**Mean nearest-neighbour distance and density for a set of crystals of three elements**

The table below lists the mean nearest-neighbour distance and density of 16 crystals of three elements, calculated with PBE+D3(BJ) in the unnamed code.

| crystal | structure | mean nearest-neighbour distance (Å) | density (g/cm³) |
|---|---|---|---|
| Si2SeS3 | Cm | 2.17 | 2.59 |
| Zr4Se3S5 | Cm | 2.58 | 4.60 |
| MnCo5O12 | C2/m | 1.87 | 4.91 |
| CaAsTe3 | R-3 | 2.68 | 5.06 |
| VSbC2 | R3m | 2.00 | 5.11 |
| CaPbI4 | P2/m | 3.15 | 5.13 |
| YIO | P4/nmm | 2.61 | 5.51 |
| Mo2SeS3 | P3m1 | 2.42 | 5.68 |
| Sb4Te3S3 | Cm | 2.78 | 5.79 |
| MgHfO3 | P4mm | 2.02 | 6.04 |
| ZrGeTe4 | Cmc2_1 | 2.74 | 6.59 |
| HfSeS | P6_3mc | 2.60 | 7.01 |
| Hf3SnSe8 | P-3m1 | 2.68 | 7.16 |
| TaWS4 | P-3m1 | 2.44 | 7.53 |
| WSeS | R3m | 2.45 | 8.82 |
| WTeS | P6_3mc | 2.52 | 9.31 |

Of all entries, MnCo5O12 has the smallest mean nearest-neighbour distance at 1.87 Å, and CaPbI4 the largest at 3.15 Å. In this table, the mean nearest-neighbour distance and the density show no clear relation to each other. Mo2SeS3 and WSeS differ little in mean nearest-neighbour distance (2.42 Å and 2.45 Å) but clearly in density (5.68 g/cm³ and 8.82 g/cm³).